The table below lists the mean nearest-neighbour distance and density of 19 crystals that contain aluminium, which we calculate with PW91 in SIESTA 5.4.2.

| crystal | structure | mean nearest-neighbour distance (Å) | density (g/cm³) |
|---|---|---|---|
| AlIn4Sb5 | I-4 | 2.795 | 5.133 |
| AlAg | R-3m | 2.779 | 6.495 |
| TiAl3 | I4/mmm | 2.724 | 3.338 |
| AlIn3BiAs3 | Amm2 | 2.670 | 5.441 |
| AlP2 | P6/mmm | 2.565 | 3.045 |
| Al2CoRu | I4/mmm | 2.543 | 6.974 |
| Al2Cu | I4/mcm | 2.543 | 4.320 |
| Al3Pt2 | P-3m1 | 2.542 | 9.501 |
| AlAgSeS | P-4 | 2.416 | 4.306 |
| Al3Sb2N | I-4m2 | 2.369 | 4.264 |
| Ti4AlCN4 | R3m | 2.115 | 4.945 |
| Sr2TaAlO6 | P4/mmm | 2.106 | 6.412 |
| YAl3N4 | Cmmm | 2.102 | 4.577 |
| Al2PN | R3m | 2.050 | 2.650 |
| AlGaIn2N4 | I-4 | 1.996 | 5.836 |
| Sc3AlO6 | R3 | 1.990 | 3.888 |
| YAlO3 | R-3c | 1.979 | 5.228 |
| GaAlN2 | P3m1 | 1.929 | 4.587 |
| Al2O3 | C2/m | 1.805 | 3.508 |

The table places Al3Pt2 at one end of the density range, with 9.501 g/cm³, and Al2PN at the other, with 2.650 g/cm³. The mean nearest-neighbour distance does not follow the density in any clear way here.